Computed values of mean nearest-neighbour distance and density for crystals of space group P2/m

For 11 crystals of space group P2/m, the mean nearest-neighbour distance and density were obtained from AM05 calculations carried out with SIESTA, and the results are collected in the following table.

| crystal | mean nearest-neighbour distance (Å) | density (g/cm³) |
|---|---|---|
| HfW2MoO8 | 1.9779 | 9.3 |
| ZrHfW2O8 | 2.0061 | 8.9 |
| TaMo3 | 2.7267 | 12.3 |
| Zr4SiN3 | 2.2873 | 6.6 |
| LiAgF | 2.1155 | 5.6 |
| TaVO5 | 1.8281 | 5.9 |
| ScInSeO2 | 2.1734 | 5.3 |
| AgW3 | 2.6578 | 17.2 |
| RhRu | 2.6465 | 12.6 |
| NiRu | 2.5130 | 11.1 |
| NbMo3 | 2.7277 | 10.0 |

A higher density is usually accompanied by a larger mean nearest-neighbour distance in this table. An exception is HfW2MoO8 compared with ScInSeO2. Its density is higher: 9.3 g/cm³ versus 5.3 g/cm³. Its mean nearest-neighbour distance is smaller: 1.9779 Å versus 2.1734 Å.